Using VASP with AM05, I calculated the volume per atom, density of states near the Fermi level and lattice parameter c of 14 crystals of space group P-3m1 that contain nitrogen, and these are the values. Unlike the other columns, the mean atomic mass follows directly from the formula.

```
crystal	mean atomic mass (u)	volume per atom (Å³)	DOS within 0.2 eV of the Fermi level (states/eV per atom)	c (Å)
CrMoN2	44.0	8.81	0.645	5.35
NbMo2N3	54.5	10.10	0.638	7.31
HfRu2N3	70.4	9.90	0.597	6.58
HfMo2N3	68.7	10.27	0.491	7.61
Ti2NbN3	38.4	9.77	0.459	7.48
TiNb2N3	45.9	10.05	0.434	7.57
WMoN2	77.0	9.82	0.428	5.69
MnAg2N2	59.7	11.50	0.414	8.07
HfNb2N3	67.7	10.70	0.403	7.64
HfW2N3	98.0	10.33	0.401	7.72
NbMoN2	54.2	10.12	0.382	5.71
TaMoN2	76.2	10.15	0.382	5.73
HfTa2N3	97.1	10.68	0.352	7.62
TaNbN2	75.5	10.68	0.266	5.84
```

As a tendency, I see a larger lattice parameter c in the crystals whose volume per atom is larger. This does not hold for NbMoN2 and Ti2NbN3. With 10.12 Å³ against 9.77 Å³, NbMoN2 has the larger volume per atom, yet its lattice parameter c is smaller: 5.71 Å against 7.48 Å.